For 6 oxygen interstitials the calculated defect formation energy and density of states near the Fermi level are given below. The calculations used PBE and were run in GPAW 26.7.0.

```
crystal,crystal structure,defect,defect formation energy (eV),DOS within 0.4 eV of the Fermi level (states/eV per atom)
NbMoN2,P3m1,"O interstitial, cell of 33 atoms",3.8,0.340
Ru3PbO8,Cmmm,"O interstitial, cell of 25 atoms",1.5,0.630
CuS2,Pa-3,"O interstitial, cell of 25 atoms",0.0,0.456
TiTaSi2C4,P3m1,"O interstitial, cell of 33 atoms",-1.5,0.172
MgCu2,cubic Laves,"O interstitial, cell of 25 atoms",-1.8,0.328
BaSrAl7Ge,P4mm,"O interstitial, cell of 31 atoms",-3.9,0.310
```

The density of states near the Fermi level is highest for the O interstitial in Ru3PbO8, with 0.630 states/eV per atom, and lowest for the O interstitial in TiTaSi2C4, with 0.172 states/eV per atom. There is a tendency for density of states near the Fermi level and defect formation energy to go up together, with some exceptions. The tendency does not hold for the O interstitial in Ru3PbO8 and the O interstitial in NbMoN2. Although the O interstitial in Ru3PbO8 has the higher density of states near the Fermi level, 0.630 states/eV per atom compared with 0.340 states/eV per atom, its defect formation energy of 1.5 eV is lower than the 3.8 eV of the O interstitial in NbMoN2.